### Crystals of space group P3m1 that contain sulfur compared by lattice parameter a and formation energy

For 10 crystals of space group P3m1 that contain sulfur, the table gives the lattice parameter a and formation energy that rev-vdW-DF2 calculations in CP2K 2026.2 yield.

| crystal | a (Å) | formation energy (eV/atom) |
|---|---|---|
| SiSeS | 3.410 | -0.48 |
| HfWSe2S2 | 3.411 | -1.01 |
| Ta2Se3S | 3.452 | -0.91 |
| NbSnSe2S2 | 3.563 | -0.55 |
| Ge4TeSe4S3 | 3.580 | -0.18 |
| Hf2Se3S | 3.706 | -1.51 |
| HfPtSe3S | 3.716 | -0.97 |
| Sn4Se7S | 3.903 | -0.32 |
| Cd2Pb2SeS3 | 4.272 | -0.57 |
| Cd5HgSe3S3 | 4.288 | -0.58 |

We find no clear pattern between the formation energy and the lattice parameter a in these crystals. The smallest lattice parameter a belongs to SiSeS (3.410 Å), the largest lattice parameter a to Cd5HgSe3S3 (4.288 Å).